Below are 7 single layers that contain chlorine. For each, the table gives band gap, mean nearest-neighbour distance and work function, calculated with PBE+D3(BJ) in GPAW.

| crystal | band gap (eV) | mean nearest-neighbour distance (Å) | work function (eV) |
|---|---|---|---|
| NbBiCl | 0.0 | 2.6975 | 3.77 |
| ZrCl | 0.0 | 2.6251 | 3.84 |
| YScCl2 | 0.0 | 2.5966 | 4.54 |
| YCl | 0.0 | 2.7622 | 4.77 |
| TiCl3 | 0.0 | 2.4152 | 5.21 |
| VCl3 | 0.0 | 2.3743 | 5.86 |
| CaCuCl4 | 0.0 | 2.4719 | 6.77 |

Look at work function and mean nearest-neighbour distance side by side. A larger work function usually comes with a smaller mean nearest-neighbour distance. Take YCl and ZrCl. YCl has the larger work function, 4.77 eV against 3.84 eV. But its mean nearest-neighbour distance is larger, 2.7622 Å against 2.6251 Å. Of all the crystals here, YCl has the largest mean nearest-neighbour distance. Its value is 2.7622 Å. The smallest mean nearest-neighbour distance is that of VCl3, 2.3743 Å.